Indium vacancies, calculated defect formation energy and density of states near the Fermi level

Below are the defect formation energy and density of states near the Fermi level of 9 indium vacancies. The values come from r2SCAN calculations done in VASP, not from measurement.

| crystal | crystal structure | defect | defect formation energy (eV) | DOS within 0.4 eV of the Fermi level (states/eV per atom) |
|---|---|---|---|---|
| Sc3InO | Pm-3m | In vacancy, cell of 34 atoms | 3.670 | 0.697 |
| In2Ni | antifluorite | In vacancy, cell of 23 atoms | 1.762 | 0.448 |
| Ca3InO | Pm-3m | In vacancy, cell of 34 atoms | 1.855 | 0.426 |
| Mg3ZnIn2 | P-62m | In vacancy, cell of 35 atoms | 0.608 | 0.380 |
| Al3GaIn2As6 | C2/m | In vacancy, cell of 35 atoms | 0.920 | 0.334 |
| AlIn2SbP2 | P-3m1 | In vacancy, cell of 23 atoms | 0.604 | 0.326 |
| InAg6Sn | P4/mmm | In vacancy, cell of 31 atoms | 0.827 | 0.310 |
| AlInB2P4 | R3m | In vacancy, cell of 31 atoms | 0.269 | 0.135 |
| Al3In3P2N4 | P3m1 | In vacancy (site 2 of 3), cell of 35 atoms | -0.223 | 0.108 |

In most cases, the crystal with the higher density of states near the Fermi level also has the higher defect formation energy. An example that does not fit is the In vacancy in In2Ni, whose density of states near the Fermi level (0.448 states/eV per atom) is higher than that of the In vacancy in Ca3InO (0.426 states/eV per atom), although its defect formation energy (1.762 eV) is lower than that of the In vacancy in Ca3InO (1.855 eV). At the top of the range in defect formation energy sits the In vacancy in Sc3InO with 3.670 eV, and at the bottom the In vacancy in Al3In3P2N4 with -0.223 eV. Averaged over the 3 crystals that contain phosphorus, the defect formation energy is 0.217 eV. For the rest it is 1.607 eV. Keep in mind that these are neutral defects, and that their energies assume atoms are exchanged with the pure elements.